For each of 7 films with (110) faces, the table lists the mean nearest-neighbour distance and surface energy. These are computed values, obtained with PBEsol as implemented in the unnamed plane-wave code.

```
crystal      crystal structure    film  mean nearest-neighbour distance (Å)  surface energy (J/m²)
Ba4P2O(110)               Cmce  13.0 Å                               2.7743                    0.6
ZnCuO2(110)               Pmma   7.9 Å                               1.8826                    0.9
AlP(110)           zinc blende  15.5 Å                               2.3493                    1.0
ScTaO4(110)               P2/c   3.7 Å                               1.9418                    1.1
YNiBi(110)        half-Heusler   6.8 Å                               2.6770                    1.3
IrO2(110)               rutile   6.3 Å                               1.9502                    1.7
NiRu(110)               P4/mmm   5.4 Å                               2.5021                    3.0
```

For this set of crystals, the mean nearest-neighbour distance and the surface energy appear to vary independently of each other. The mean surface energy is 1.1 J/m² for the 4 crystals that contain oxygen and 1.8 J/m² for all others. The surface energy ranges from 0.6 J/m² for Ba4P2O(110) to 3.0 J/m² for NiRu(110).